Crystals that contain mercury: effective electron mass, longitudinal speed of sound, transverse speed of sound and effective hole mass

Below are the effective electron mass, longitudinal speed of sound, transverse speed of sound and effective hole mass of 9 crystals that contain mercury, each calculated with PBEsol using the unnamed code.

\begin{tabular}{lrrrrr}
\hline
crystal & structure & electron mass (mₑ) & longitudinal speed of sound (km/s) & transverse speed of sound (km/s) & hole mass (mₑ) \\
\hline
Zn3HgSeS3 & P3m1 & 0.10 & 4.337 & 2.2 & 0.307 \\
Zn3HgSeS3 & R3m & 0.11 & 4.363 & 2.2 & 0.268 \\
MgIn4HgS8 & F-43m & 0.10 & 4.539 & 2.2 & 1.143 \\
BeHg2S3 & Imm2 & 0.10 & 3.906 & 1.9 & 0.218 \\
ZnCdHgS3 & Imm2 & 0.08 & 4.049 & 1.9 & 0.213 \\
Zn3HgTe3S & Pmm2 & 0.06 & 3.632 & 1.9 & 0.126 \\
CaHgSO & P6\_3mc & 0.17 & 3.954 & 1.8 & 0.376 \\
Mg2ZnHgTe3S & Cm & 0.11 & 3.547 & 1.7 & 0.279 \\
Ga2HgSe2 & C2/m & 0.12 & 2.382 & 1.3 & 0.234 \\
\hline
\end{tabular}

Crystals with a higher transverse speed of sound mostly have a higher longitudinal speed of sound as well, though not in every case. Compare Zn3HgTe3S with CaHgSO: Zn3HgTe3S has the higher transverse speed of sound (1.9 km/s versus 1.8 km/s), but a longitudinal speed of sound (3.632 km/s) that is lower than that of CaHgSO (3.954 km/s). For longitudinal speed of sound, the range runs from 2.382 km/s for Ga2HgSe2 up to 4.539 km/s for MgIn4HgS8.